## Crystals that contain molybdenum: Fermi velocity, mean nearest-neighbour distance and density of states near the Fermi level

In VASP 6.6.1, with revTPSS, the Fermi velocity, mean nearest-neighbour distance and density of states near the Fermi level were calculated for 9 crystals that contain molybdenum, and the table reports the results. The column of mean atomic mass needs no calculation, since it follows from the formula.

```
crystal            mean Fermi velocity (×10⁵ m/s)  mean nearest-neighbour distance (Å)  mean atomic mass (u)  DOS within 0.2 eV of the Fermi level (states/eV per atom)
W3Mo (P2/m)                                  7.58                                 2.73                161.87                                                       0.46
TiAlWMo (F-43m)                              2.54                                 2.72                 88.66                                                       1.02
HfMoSiC (R3m)                                3.68                                 2.28                 78.63                                                       0.44
TaMoN2 (P-6m2)                               4.76                                 2.21                 76.23                                                       0.46
AlMo (Cmmm)                                  6.20                                 2.68                 61.47                                                       0.55
MoC (zinc blende)                            3.83                                 2.02                 53.98                                                       0.59
MoB (Cmcm)                                   5.89                                 2.08                 53.38                                                       0.45
VMoN2 (P-3m1)                                4.90                                 2.10                 43.73                                                       0.48
MoB2 (P6/mmm)                                6.46                                 1.96                 39.19                                                       0.49
```

The Fermi velocity gives no clear indication of the density of states near the Fermi level here. Of all entries, TiAlWMo shows the highest density of states near the Fermi level and HfMoSiC the lowest, with 1.02 states/eV per atom and 0.44 states/eV per atom respectively.